### Computed shear moduli of crystals of space group Cm

Here we list shear moduli for 8 crystals of space group Cm. The calculations used GFN1-xTB and were run in tblite. The mean atomic mass is not a calculated result. It follows from the formula.

```json
[
  {"crystal": "Al2AsP", "mean atomic mass (u)": 40.0, "shear modulus (GPa)": 33.08},
  {"crystal": "Ti5WC3", "mean atomic mass (u)": 51.0, "shear modulus (GPa)": 84.32},
  {"crystal": "Ga2AsP", "mean atomic mass (u)": 61.3, "shear modulus (GPa)": 33.04},
  {"crystal": "Si7GeSn4", "mean atomic mass (u)": 62.0, "shear modulus (GPa)": 27.95},
  {"crystal": "Ga6As4PN", "mean atomic mass (u)": 63.6, "shear modulus (GPa)": 33.01},
  {"crystal": "AlGa5As6", "mean atomic mass (u)": 68.8, "shear modulus (GPa)": 29.16},
  {"crystal": "In2AsP", "mean atomic mass (u)": 83.9, "shear modulus (GPa)": 18.90},
  {"crystal": "Si2GeSn5", "mean atomic mass (u)": 90.3, "shear modulus (GPa)": 19.12}
]
```

- Sorting by shear modulus roughly reverses the order by mean atomic mass. Crystals with a higher shear modulus mostly have a lower mean atomic mass.
- One exception is Ti5WC3. It has a higher shear modulus than Al2AsP (84.32 GPa against 33.08 GPa), but its mean atomic mass is higher (51.0 u against 40.0 u).
- Replacing one element by the next one down its group lowers the shear modulus each time: Al2AsP 33.08 GPa, Ga2AsP 33.04 GPa, In2AsP 18.90 GPa.